Crystals of space group P3m1 compared by density, volume per atom and elastic constant C44

For 15 crystals of space group P3m1, the table gives the density, volume per atom and elastic constant C44 that PET-MAD-S 1.6 calculations in UPET yield.

```
crystal	density (g/cm³)	volume per atom (Å³)	C44 (GPa)
NbSi3C4	4.1	11.293	85
ScAl5N6	3.3	11.049	62
ZrZnN2	6.3	12.236	54
SiSnC	5.1	17.299	53
TiAl2Cu	4.6	15.063	46
Zr4Ge3Sn	6.5	22.234	46
AlBSbAs	4.7	20.789	40
Ge4SnC	5.5	21.019	35
Si3Sn	3.6	23.566	34
SiGe2Pb	6.0	26.380	25
HfTaAl2	9.5	18.021	21
Mg2Zn4Se3S3	4.0	22.191	20
Zn5Cd3S8	4.4	21.644	19
Cd4TeSe2S	5.4	29.393	13
GaAuTeSe	7.1	27.639	1
```

The lowest elastic constant C44 belongs to GaAuTeSe (1 GPa), the highest elastic constant C44 to NbSi3C4 (85 GPa). Crystals with a larger volume per atom mostly have a lower elastic constant C44. Compare Zr4Ge3Sn with HfTaAl2: the volume per atom is 22.234 Å³ for Zr4Ge3Sn and 18.021 Å³ for HfTaAl2, while the elastic constant C44 is 46 GPa and 21 GPa. So the crystal with the larger volume per atom here has the higher elastic constant C44. Another exception comes from Si3Sn and Zn5Cd3S8. The volume per atom of Si3Sn is larger (23.566 Å³ versus 21.644 Å³), yet Si3Sn has a higher elastic constant C44 than Zn5Cd3S8, with 34 GPa compared with 19 GPa. If we average over the 3 crystals that contain selenium, we obtain an elastic constant C44 of 11 GPa. The remaining crystals give 43 GPa.